## Worked example: mean nearest-neighbour distance, formation energy and density for crystals that contain zinc

This exercise uses calculated data for 15 crystals that contain zinc. The table gives mean nearest-neighbour distance, formation energy and density, obtained with SevenNet-0 in SevenNet. Note on the mass column: it comes from the formula alone, not from the calculations.

| crystal | structure | mean atomic mass (u) | mean nearest-neighbour distance (Å) | formation energy (eV/atom) | density (g/cm³) |
|---|---|---|---|---|---|
| Zn2SiO4 | I-42d | 31.8 | 1.751 | −2.06 | 4.5 |
| Mg2ZnCdO4 | P4/mmm | 36.3 | 2.226 | −1.86 | 5.4 |
| ZnGeO3 | R3c | 37.2 | 1.919 | −1.52 | 6.2 |
| K2ZrZnO4 | F-43m | 37.3 | 2.380 | −1.99 | 2.7 |
| MgZnS2 | R3m | 38.5 | 2.391 | −1.10 | 3.0 |
| CsZnH3 | cubic perovskite | 40.3 | 2.221 | 0.01 | 4.8 |
| ZnCo3Si5 | P3m1 | 42.5 | 2.304 | −0.37 | 5.4 |
| InGaZnO4 | Imma | 44.8 | 2.053 | −1.65 | 6.2 |
| ZnSnN2 | R3m | 53.0 | 2.066 | 0.08 | 6.3 |
| Zn3HgS4 | Cm | 65.6 | 2.389 | −0.61 | 5.0 |
| Zn4Se3S | Pm | 66.3 | 2.427 | −0.73 | 4.8 |
| Gd2Zn17 | R-3m | 75.1 | 2.642 | −0.25 | 7.7 |
| Zn2PbSeS2 | P3m1 | 80.2 | 2.499 | −0.63 | 5.3 |
| ZnCdSe2 | Cm | 83.9 | 2.542 | −0.66 | 5.2 |
| Zn2Bi | P6/mmm | 113.2 | 2.772 | 0.18 | 8.4 |

Look at the column for the formation energy. Its largest entry, 0.18 eV/atom, is that of Zn2Bi. Its smallest entry, −2.06 eV/atom, is that of Zn2SiO4. The formation energy and the mean atomic mass go roughly hand in hand here. A higher formation energy generally comes with a higher mean atomic mass. An example against the trend is CsZnH3 compared with Zn4Se3S. With 0.01 eV/atom against −0.73 eV/atom, CsZnH3 has the higher formation energy. Its mean atomic mass, however, is lower: 40.3 u against 66.3 u. Next, compare ZnSnN2 with ZnCdSe2. This comparison also goes against the tendency. The formation energy is 0.08 eV/atom for ZnSnN2 and −0.66 eV/atom for ZnCdSe2, so the formation energy of ZnSnN2 is higher. The mean atomic mass is 53.0 u for ZnSnN2 and 83.9 u for ZnCdSe2. Thus the mean atomic mass of ZnSnN2 is lower than that of ZnCdSe2. Split the table into two groups. The 5 crystals that contain oxygen have a mean formation energy of −1.82 eV/atom. The others have a mean of −0.41 eV/atom.